**Crystals of space group I-4m2 that contain phosphorus: formation energy, volume per atom and band gap**

Using PBEsol in GPAW, we calculated the formation energy, volume per atom and band gap of 11 crystals of space group I-4m2 that contain phosphorus, and the results are listed below. Band gaps from PBEsol usually come out smaller than measured ones.

| crystal | formation energy (eV/atom) | volume per atom (Å³) | band gap (eV) |
|---|---|---|---|
| In2BBi2P | 0.3382 | 27.33 | 0.00 |
| In2BAsP2 | 0.0849 | 20.77 | 0.00 |
| InB2AsP2 | 0.0290 | 16.12 | 0.00 |
| In3SbP2 | −0.1356 | 28.05 | 0.00 |
| In3AsP2 | −0.2107 | 26.17 | 0.25 |
| Al2InAs2P | −0.3774 | 23.64 | 1.18 |
| CaNiAuP2 | −0.5969 | 16.22 | 0.00 |
| CaMnIrP2 | −0.8698 | 15.14 | 0.00 |
| LuScP2O8 | −2.9865 | 11.01 | 4.47 |
| Lu2VPO8 | −3.0054 | 12.11 | 3.08 |
| LuYP2O8 | −3.0635 | 11.69 | 5.97 |

The table spans volume per atom values from 11.01 Å³ for LuScP2O8 up to 28.05 Å³ for In3SbP2. In most cases, the crystals with a higher formation energy also show a larger volume per atom. Exceptions exist. Take InB2AsP2: its formation energy, 0.0290 eV/atom, is higher than that of Al2InAs2P, −0.3774 eV/atom. Yet its volume per atom, 16.12 Å³, is smaller than that of Al2InAs2P, 23.64 Å³. In2BAsP2 also breaks the pattern relative to In3SbP2. With 0.0849 eV/atom, its formation energy is higher than the −0.1356 eV/atom of In3SbP2, while its volume per atom is smaller, at 20.77 Å³ compared with 28.05 Å³. Of the crystals listed, 6 contain indium. Their mean volume per atom is 23.68 Å³, while the others have a mean of 13.23 Å³.